Crystals that contain tellurium: effective electron mass and band gap

This table covers effective electron mass and band gap for 6 crystals that contain tellurium. The numbers come from calculations. They were run in Elk with LDA. These calculations used fixed structures. They had been relaxed earlier with PBE+D3(BJ). Not all of these crystals may be possible to make. Calculations of this kind cannot tell. Some are known only on paper.

| crystal | structure | electron mass (mₑ) | band gap (eV) |
|---|---|---|---|
| Al2TeSe | R3m | 0.34 | 0.741 |
| WMoTe4 | P-6m2 | 0.42 | 0.621 |
| MoTeSe | R3m | 0.54 | 0.537 |
| WMoTeS3 | P3m1 | 0.55 | 0.428 |
| Mo2TeSe2S | R3m | 0.69 | 0.322 |
| WMoTe2Se2 | P-6m2 | 0.70 | 0.557 |

Al2TeSe has the largest band gap in the table, at 0.741 eV. Mo2TeSe2S has the smallest, at 0.322 eV. There is an inverse trend here. Where the effective electron mass is larger, the band gap is mostly smaller. An exception is WMoTe2Se2 compared with WMoTeS3. Its effective electron mass is larger: 0.70 mₑ versus 0.55 mₑ. Its band gap is larger: 0.557 eV versus 0.428 eV. The effective electron mass of Mo2TeSe2S is 0.69 mₑ. The effective electron mass of WMoTe2Se2 is 0.70 mₑ, nearly the same. The band gap is 0.322 eV for Mo2TeSe2S and 0.557 eV for WMoTe2Se2.